### Electronic permittivity, mean nearest-neighbour distance and band gap across a set of crystals of three elements

Calculated with PBE+D3(BJ) in the unnamed plane-wave code, the electronic permittivity, mean nearest-neighbour distance and band gap of 17 crystals of three elements are collected in the table below. Mean atomic masses in the table follow directly from the formulas and are not results of the calculations.

```json
[
  {"crystal": "CdHgCl4 (C2/m)", "electronic relative permittivity": 3.837, "mean atomic mass (u)": 76, "mean nearest-neighbour distance (Å)": 2.6625, "band gap (eV)": 2.33},
  {"crystal": "LuYCl6 (C2)", "electronic relative permittivity": 2.965, "mean atomic mass (u)": 60, "mean nearest-neighbour distance (Å)": 2.6003, "band gap (eV)": 4.62},
  {"crystal": "MoTeSe (R3m)", "electronic relative permittivity": 16.812, "mean atomic mass (u)": 101, "mean nearest-neighbour distance (Å)": 2.5955, "band gap (eV)": 0.57},
  {"crystal": "YGaN2 (P-4m2)", "electronic relative permittivity": 7.083, "mean atomic mass (u)": 47, "mean nearest-neighbour distance (Å)": 2.0738, "band gap (eV)": 0.44},
  {"crystal": "AlCuO2 (R-3m)", "electronic relative permittivity": 5.646, "mean atomic mass (u)": 31, "mean nearest-neighbour distance (Å)": 1.8783, "band gap (eV)": 1.89},
  {"crystal": "W4SeS7 (P3m1)", "electronic relative permittivity": 11.873, "mean atomic mass (u)": 87, "mean nearest-neighbour distance (Å)": 2.4185, "band gap (eV)": 0.74},
  {"crystal": "AsH4F (Cmc2_1)", "electronic relative permittivity": 1.695, "mean atomic mass (u)": 16, "mean nearest-neighbour distance (Å)": 1.3352, "band gap (eV)": 4.90},
  {"crystal": "SiSnS4 (P-4m2)", "electronic relative permittivity": 5.953, "mean atomic mass (u)": 46, "mean nearest-neighbour distance (Å)": 2.2949, "band gap (eV)": 1.22},
  {"crystal": "SiSeS (P3m1)", "electronic relative permittivity": 8.597, "mean atomic mass (u)": 46, "mean nearest-neighbour distance (Å)": 2.3720, "band gap (eV)": 0.60},
  {"crystal": "GeSiC2 (P-6m2)", "electronic relative permittivity": 9.161, "mean atomic mass (u)": 31, "mean nearest-neighbour distance (Å)": 1.8262, "band gap (eV)": 1.34},
  {"crystal": "KNbO3 (P4mm)", "electronic relative permittivity": 5.574, "mean atomic mass (u)": 36, "mean nearest-neighbour distance (Å)": 2.0979, "band gap (eV)": 1.61},
  {"crystal": "Ca3MgCl8 (C2/m)", "electronic relative permittivity": 2.815, "mean atomic mass (u)": 36, "mean nearest-neighbour distance (Å)": 2.6105, "band gap (eV)": 4.90},
  {"crystal": "PtSnS4 (P3m1)", "electronic relative permittivity": 10.886, "mean atomic mass (u)": 74, "mean nearest-neighbour distance (Å)": 2.4839, "band gap (eV)": 0.70},
  {"crystal": "Sc2H3Br3 (R32)", "electronic relative permittivity": 6.432, "mean atomic mass (u)": 42, "mean nearest-neighbour distance (Å)": 2.2180, "band gap (eV)": 1.87},
  {"crystal": "CaCdBr4 (P2/m)", "electronic relative permittivity": 3.692, "mean atomic mass (u)": 79, "mean nearest-neighbour distance (Å)": 2.8232, "band gap (eV)": 3.02},
  {"crystal": "Al2SeS (P-6m2)", "electronic relative permittivity": 6.349, "mean atomic mass (u)": 41, "mean nearest-neighbour distance (Å)": 2.3822, "band gap (eV)": 1.20},
  {"crystal": "SiGeS4 (P-4m2)", "electronic relative permittivity": 5.771, "mean atomic mass (u)": 38, "mean nearest-neighbour distance (Å)": 2.2020, "band gap (eV)": 1.38}
]
```

At 16.812, the electronic permittivity of MoTeSe is the highest in the set. That of AsH4F, 1.695, is the lowest. In general, a higher electronic permittivity goes with a smaller band gap in this table. Compare W4SeS7 and YGaN2. Although the electronic permittivity of W4SeS7 is higher (11.873 against 7.083), its band gap (0.74 eV) is larger than the 0.44 eV of YGaN2. Averaged over the 4 crystals that contain selenium, the electronic permittivity comes to 10.908. For the others the mean is 5.501.

The band gaps here come from PBE+D3(BJ), which usually gives values smaller than measured.